The table lists the density and volume per atom of 9 crystals that contain bromine, calculated with PBE in VASP 6.6.1. Mean atomic masses come from the chemical formulas, not from the calculations. Densities from PBE are usually slightly too low, since its volumes are slightly larger than measured.

| crystal | structure | density (g/cm³) | mean atomic mass (u) | volume per atom (Å³) |
|---|---|---|---|---|
| Rb2HgBr3 | P6/mmm | 3.32 | 102 | 51.0 |
| ZrBr5 | P6/mmm | 2.72 | 82 | 50.0 |
| RbBr2 | R-3m | 3.07 | 82 | 44.2 |
| SiBr5 | P6/mmm | 2.95 | 71 | 40.1 |
| TaBr5 | P6/mmm | 4.94 | 97 | 32.5 |
| MgBr | R-3m | 3.01 | 52 | 28.7 |
| PdBr3 | Cu3Au type | 5.76 | 87 | 24.9 |
| NbBr3 | Fm-3m | 6.12 | 83 | 22.6 |
| PtBr | rock salt | 11.18 | 137 | 20.4 |

Across the table, volume per atom and density mostly move in opposite directions, a larger volume per atom usually meaning a lower density. Rb2HgBr3 runs against this trend: its volume per atom is larger than that of SiBr5 (51.0 Å³ against 40.1 Å³), yet its density, at 3.32 g/cm³, is higher than the 2.95 g/cm³ of SiBr5. Rb2HgBr3 is the denser of the two even though it has the larger volume per atom. The reason is that its atoms are heavier on average, 102 u against 71 u for SiBr5. The largest volume per atom in the table belongs to Rb2HgBr3 (51.0 Å³), the smallest to PtBr (20.4 Å³).